## A look at films with (11-20) faces through their electron affinity, band gap and surface energy

What follows is a table of 9 films with (11-20) faces. For each, the electron affinity, band gap and surface energy come from calculations with PBEsol, carried out in Quantum ESPRESSO.

```
crystal            crystal structure   film  electron affinity (eV)  band gap (eV)  surface energy (J/m²)
InCuSe2(11-20)                  P3m1  6.1 Å                   4.452            0.6                  0.336
GaAgO2(11-20)                   R-3m  6.0 Å                   4.546            0.9                  0.979
Al2O3(11-20)                    R-3c  7.2 Å                   3.740            3.2                  2.108
Cd2AsCl(11-20)                  P3m1  6.6 Å                   4.325            1.0                  0.196
MgZn2CdS4(11-20)                 R3m  5.9 Å                   3.617            2.4                  0.498
InSb(11-20)                 wurtzite  9.2 Å                   3.784            1.0                  0.379
Al4InAs3P2(11-20)                R3m  4.0 Å                   3.780            1.9                  0.636
ZnCdTe2(11-20)                   R3m  8.9 Å                   3.628            1.6                  0.263
MgSiN2(11-20)                   R-3m  8.5 Å                   2.258            2.4                  2.366
```

No crystal here exceeds Al2O3(11-20) in band gap, which reaches 3.2 eV, and none falls below InCuSe2(11-20), at 0.6 eV. On the whole, the electron affinity and the band gap move in opposite directions: where the electron affinity is larger, the band gap is usually smaller.

One exception is Al2O3(11-20). Its electron affinity of 3.740 eV is larger than the 3.617 eV of MgZn2CdS4(11-20), but its band gap, at 3.2 eV, is larger than that of MgZn2CdS4(11-20), at 2.4 eV. Compare Al2O3(11-20) and InSb(11-20). Their electron affinity hardly differs, at 3.740 eV and 3.784 eV, while their band gap is clearly apart, at 3.2 eV and 1.0 eV.